Sheets that contain tin: calculated effective electron mass, effective hole mass and minimum direct gap

We calculated the effective electron mass, effective hole mass and minimum direct gap of 6 sheets that contain tin with LDA in CP2K. The results are collected in the table below.

```
crystal              form  electron mass (mₑ)  hole mass (mₑ)  minimum direct gap (eV)
SnSe2        single layer                 0.3            0.32                      1.1
MgSnO2       single layer                 0.7            1.50                      2.3
SnO2             2 layers                 0.3            3.75                      2.4
ZnSnSe2      single layer                 0.4            0.22                      1.3
Sn2BiSb3Te8      2 layers                 0.1            0.26                      0.3
TiSn2S6          2 layers                 0.6            0.31                      0.8
```

SnO2 has the largest minimum direct gap, 2.4 eV. Sn2BiSb3Te8 has the smallest, 0.3 eV. Crystals with a larger minimum direct gap mostly have a larger effective hole mass as well. This is a tendency, not a strict rule. Compare ZnSnSe2 and TiSn2S6. ZnSnSe2 has the larger minimum direct gap, 1.3 eV against 0.8 eV. Its effective hole mass, however, is smaller: 0.22 mₑ against 0.31 mₑ.